## Change in volume per atom, maximum atomic spin moment, distance to the site's neighbours and maximum gap near the Fermi level of sulfur-doped crystals

Here we compare 10 sulfur-doped crystals by their change in volume per atom, maximum atomic spin moment, distance to the site's neighbours and maximum gap near the Fermi level. All values come from calculations with PBE in VASP.

```
crystal	crystal structure	defect	change in volume (%)	max. spin moment of an atom (μB)	mean distance to neighbours (Å)	max. gap near the Fermi level (eV)
BaSiN2	Cmce	S-doped, cell of 32 atoms	4.35	0.09	2.228	2.638
PbICl	Pnma	S-doped, cell of 24 atoms	-3.07	0.21	2.823	2.518
Si2N2O	Cmc2_1	S-doped, cell of 30 atoms	2.74	0.24	2.235	2.699
Ca3PbF8	Pm-3m	S-doped, cell of 24 atoms	5.32	0.33	2.854	3.754
Na3ICl2	P-3m1	S-doped, +2.4% biaxial strain in the (0001) plane, cell of 24 atoms	-1.02	0.44	3.002	2.887
NaCl	rock salt	S-doped, cell of 32 atoms	0.71	0.48	2.882	3.911
BaSrCl2F2	Imma	S-doped, cell of 24 atoms	0.46	0.50	3.217	4.026
MgCl2	P4_2/mnm	S-doped, −1% biaxial strain in the (001) plane, cell of 24 atoms	0.36	0.52	2.539	3.261
CrF3	R-3c	S-doped, cell of 32 atoms	3.04	2.83	2.163	0.880
MnCoF4	Cmm2	S-doped, cell of 24 atoms	2.17	4.55	2.182	0.476
```

The distance to the site's neighbours ranges from 2.163 Å for S-doped CrF3 to 3.217 Å for S-doped BaSrCl2F2. Crystals with a larger maximum gap near the Fermi level mostly have a larger distance to the site's neighbours as well. Compare S-doped Si2N2O with S-doped PbICl: the maximum gap near the Fermi level is 2.699 eV for S-doped Si2N2O and 2.518 eV for S-doped PbICl, while the distance to the site's neighbours is 2.235 Å and 2.823 Å. So the crystal with the larger maximum gap near the Fermi level here has the smaller distance to the site's neighbours. The comparison of S-doped Ca3PbF8 with S-doped Na3ICl2 shows the same kind of departure. With 3.754 eV against 2.887 eV, S-doped Ca3PbF8 has the larger maximum gap near the Fermi level, but its distance to the site's neighbours of 2.854 Å is smaller than that of S-doped Na3ICl2, which is 3.002 Å. The mean distance to the site's neighbours is 2.893 Å among the 5 crystals that contain chlorine, compared with 2.332 Å among the others.